## Maximum atomic spin moment and density of states near the Fermi level of films that contain cobalt

Each of the 7 films that contain cobalt in the table has its maximum atomic spin moment and density of states near the Fermi level listed, as calculated with WC in GPAW. All structures used here come from a prior relaxation with PBE.

| crystal | crystal structure | film | max. spin moment of an atom (μB) | DOS within 0.2 eV of the Fermi level (states/eV per atom) |
|---|---|---|---|---|
| Al2CoRh(110) | P4/mmm | 6.2 Å | 0.358 | 0.588 |
| Co5Rh2(0001) | – | 14 Å, Rh at the surface | 1.794 | 1.126 |
| CaCo2As2(100) | I4/mmm | 4.0 Å | 0.010 | 0.798 |
| Co5Ir2(0001) | – | 14 Å, Ir at the surface | 1.707 | 1.059 |
| Fe3Co2(001) | – | 7 Å, Co at the surface | 2.424 | 1.032 |
| Co5Pd2(0001) | – | 14 Å, Pd at the surface | 1.763 | 0.965 |
| CoPt(101) | P4/mmm | 13.1 Å | 1.950 | 1.216 |

The maximum atomic spin moment ranges from 0.010 μB for CaCo2As2(100) up to 2.424 μB for Fe3Co2(001). Crystals with a larger maximum atomic spin moment mostly have a higher density of states near the Fermi level as well. The tendency does not hold for Fe3Co2(001) and Co5Rh2(0001). The maximum atomic spin moment of Fe3Co2(001) is larger, at 2.424 μB against 1.794 μB, but its density of states near the Fermi level is lower: 1.032 states/eV per atom against 1.126 states/eV per atom.